Listed below are 8 crystals of space group Imm2 that contain oxygen together with their mean nearest-neighbour distance and band gap. These quantities were computed at the PBEsol level, and Quantum ESPRESSO was used for all calculations. The synthesizability of these crystals cannot be inferred from calculations of this kind, and a number of them exist only on paper.

```
crystal,mean nearest-neighbour distance (Å),band gap (eV)
Be8S7O,1.946,2.59
ZrHfTi2O8,1.964,2.37
MgZn2O3,1.967,1.43
TaNbCr2O8,1.935,0.64
Mg2Cd3O5,2.040,0.60
HfTi2WO8,1.975,0.00
Ti2SO,2.234,0.00
CaMgCuO3,1.972,0.00
```

In most cases, the band gap is smaller where the mean nearest-neighbour distance is larger. A deviation is observed for ZrHfTi2O8 compared with TaNbCr2O8. Its mean nearest-neighbour distance is larger (1.964 Å against 1.935 Å), but its band gap (2.37 eV) is larger than that of TaNbCr2O8 (0.64 eV). The smallest mean nearest-neighbour distance is obtained for TaNbCr2O8, with 1.935 Å, and the largest for Ti2SO, with 2.234 Å. For Be8S7O and TaNbCr2O8, the mean nearest-neighbour distance is practically identical, at 1.946 Å and 1.935 Å, whereas the band gap differs markedly, at 2.59 eV and 0.64 eV.